**Point defects in crystals that contain antimony compared by density of states near the Fermi level and defect formation energy**

Take 9 point defects in crystals that contain antimony. Their density of states near the Fermi level and defect formation energy, as listed below, were obtained from PBE+D3(BJ) calculations in VASP.

| crystal | crystal structure | defect | DOS within 0.4 eV of the Fermi level (states/eV per atom) | defect formation energy (eV) |
|---|---|---|---|---|
| InSbTe3 | R3m | Sb interstitial, cell of 36 atoms | 0.33 | 1.65 |
| InBi2SbTe6 | R3m | Te vacancy (site 1 of 6), cell of 29 atoms | 0.27 | 1.53 |
| BiSb3Te6 | Cm | Te vacancy (site 4 of 6), cell of 29 atoms | 0.27 | 1.27 |
| In2BiSb | P4mm | In-on-Sb antisite, cell of 32 atoms | 0.37 | 0.38 |
| Hg2Sb2Te5 | P-3m1 | Hg-on-Te antisite (next to 6 Hg), cell of 36 atoms | 0.34 | 0.27 |
| Sb4As3Br3 | C2/m | As vacancy (6-fold site), cell of 39 atoms | 0.18 | 0.19 |
| Sb2AsS2 | C2/m | S-on-As antisite, cell of 30 atoms | 0.12 | −0.12 |
| ScSbTeSe2 | R3m | Se-on-Te antisite (next to 3 Sb), cell of 30 atoms | 0.18 | −0.27 |
| TaSbSe2S2 | P-6m2 | S-on-Se antisite, cell of 24 atoms | 0.53 | −0.49 |

The S-on-Se antisite in TaSbSe2S2 has the highest density of states near the Fermi level here, 0.53 states/eV per atom. The S-on-As antisite in Sb2AsS2 has the lowest, 0.12 states/eV per atom. Sorting by density of states near the Fermi level does not sort the defect formation energy. The two look unrelated in this set of crystals.

The defects here are neutral. Their energies are for atoms exchanged with the pure elements.